**Surface energy and work function in films with (100) faces**

For 6 films with (100) faces, the surface energy and work function given below were calculated with PBEsol using VASP.

```
crystal	crystal structure	film	surface energy (J/m²)	work function (eV)
CoCuAg2(100)	Ama2	4.3 Å	1.27	4.7
Na3In(100)	I4/mmm	9.7 Å	0.33	2.8
NaMnP(100)	P4/nmm	7.4 Å	1.16	3.3
Cr2AlAs(100)	P2_1	4.7 Å	1.57	4.4
WSiGe(100)	P4/nmm	11.4 Å	2.53	4.9
RuO2(100)	rutile	4.5 Å	1.70	5.4
```

In most cases the work function is larger where the surface energy is higher. The tendency does not hold for Cr2AlAs(100) and CoCuAg2(100): the surface energy of Cr2AlAs(100) is higher (1.57 J/m² against 1.27 J/m²), while its work function is smaller (4.4 eV against 4.7 eV). WSiGe(100) has the highest surface energy in the table, at 2.53 J/m², and Na3In(100) the lowest, at 0.33 J/m².